Here we compare 10 films with (100) faces by their surface energy and mean nearest-neighbour distance. The values are not measured but calculated, with MACE-MPA-0 in MACE.

| crystal | crystal structure | film | surface energy (J/m²) | mean nearest-neighbour distance (Å) |
|---|---|---|---|---|
| Ti4CN(100) | I-4m2 | 6.2 Å | 2.043 | 2.03 |
| TiTa2Nb2N5(100) | C2/m | 3.5 Å | 1.780 | 2.05 |
| HfCoNiSi2(100) | I-4m2 | 7.4 Å | 2.174 | 2.34 |
| FeCl2(100) | rutile | 8.9 Å | -0.006 | 2.43 |
| Al2CoCu(100) | Pmn2_1 | 4.1 Å | 1.342 | 2.45 |
| ThCu2Si2(100) | P4/nmm | 6.1 Å | 1.301 | 2.52 |
| Ti2Si3Ge(100) | C2 | 6.3 Å | 1.665 | 2.56 |
| Cd3TeSeS(100) | Imm2 | 8.9 Å | 0.219 | 2.62 |
| ZnCd4Te5(100) | Imm2 | 4.6 Å | 0.144 | 2.73 |
| GeTe(100) | Pnma | 6.0 Å | 0.101 | 2.76 |

- Of all the crystals listed, HfCoNiSi2(100) has the highest surface energy (2.174 J/m²) and FeCl2(100) the lowest (-0.006 J/m²).
- Crystals with a larger mean nearest-neighbour distance mostly have a lower surface energy.
- The tendency has exceptions. One is Ti2Si3Ge(100), which has a larger mean nearest-neighbour distance than FeCl2(100) (2.56 Å against 2.43 Å) but a surface energy of 1.665 J/m², higher than the -0.006 J/m² of FeCl2(100).
- Dividing the table into the 3 crystals that contain tellurium and those that do not gives mean surface energy values of 0.155 J/m² and 1.471 J/m² respectively.
- With a mean nearest-neighbour distance of 2.43 Å, FeCl2(100) is very close to Al2CoCu(100), at 2.45 Å. The surface energy is another matter: -0.006 J/m² for FeCl2(100), 1.342 J/m² for Al2CoCu(100).